Calculated entropy at 298 K and longitudinal speed of sound for 13 crystals of space group P-4m2 that contain phosphorus are given in the table. The calculations used PET-OMAD-S as implemented in UPET 0.3.1. The mean atomic mass requires no calculation beyond the formula itself.

| crystal | mean atomic mass (u) | entropy at 298 K (J/(K·mol of atoms)) | longitudinal speed of sound (km/s) |
|---|---|---|---|
| GaAlP2 | 39.66 | 24.4 | 6.5 |
| GaInP2 | 61.62 | 30.3 | 5.1 |
| In2SbP | 95.59 | 38.7 | 3.9 |
| AlInP2 | 50.94 | 27.2 | 5.6 |
| Ga4AsP3 | 55.84 | 28.6 | 5.4 |
| B2PN | 16.65 | 8.0 | 12.2 |
| Ga2SbP | 73.05 | 32.9 | 4.6 |
| AlGa2InP4 | 50.64 | 27.3 | 5.7 |
| Al2PN | 24.74 | 16.6 | 8.7 |
| GaIn3P4 | 67.26 | 31.1 | 4.9 |
| In2PN | 68.66 | 27.9 | 5.0 |
| GaBP2 | 35.62 | 18.8 | 7.4 |
| Ga2PN | 46.11 | 22.3 | 6.3 |

At the upper end of the longitudinal speed of sound values is B2PN with 12.2 km/s. At the lower end is In2SbP with 3.9 km/s. The mean atomic mass and the longitudinal speed of sound broadly move in opposite directions. Crystals with a higher mean atomic mass mostly have a lower longitudinal speed of sound. Compare In2PN with GaIn3P4. The mean atomic mass is 68.66 u for In2PN and 67.26 u for GaIn3P4, so it is higher for In2PN, yet the longitudinal speed of sound of In2PN, 5.0 km/s, is higher than the 4.9 km/s of GaIn3P4. A mean longitudinal speed of sound of 8.0 km/s is found for the 4 crystals that contain nitrogen, compared with 5.5 km/s for the remainder.